For 12 crystals of space group I4_1/a, the density and volume per atom given below were obtained from PET-OMat-S calculations carried out in UPET. The mean atomic mass is not a result of the calculations but follows directly from the chemical formula.

```
crystal  density (g/cm³)  volume per atom (Å³)  mean atomic mass (u)
HfSnS4             5.546                  21.2                    71
CaWO4              5.872                  13.6                    48
BaWO4              6.030                  17.7                    64
GeSnO4             6.534                  10.8                    43
MoPbO4             6.550                  15.5                    61
HfSnSe4            6.782                  25.0                   102
HfTiO4             7.439                  10.8                    48
BiSbO4             7.792                  14.0                    66
WPbO4              7.992                  15.8                    76
HfV2H4             8.236                   8.2                    41
HfSnO4             8.624                  11.6                    60
WBiO4              9.091                  13.9                    76
```

A higher mean atomic mass is, for most entries, accompanied by a larger volume per atom. Compared with BaWO4, WBiO4 combines a higher mean atomic mass (76 u versus 64 u) with a smaller volume per atom (13.9 Å³ versus 17.7 Å³), contrary to the tendency stated above. Replacing one element successively by those below it in its group raises the volume per atom at each step (HfSnO4 11.6 Å³, HfSnS4 21.2 Å³, HfSnSe4 25.0 Å³). Among the entries, 9 crystals contain oxygen. Their mean volume per atom is 13.7 Å³, against 18.1 Å³ for the rest of the table.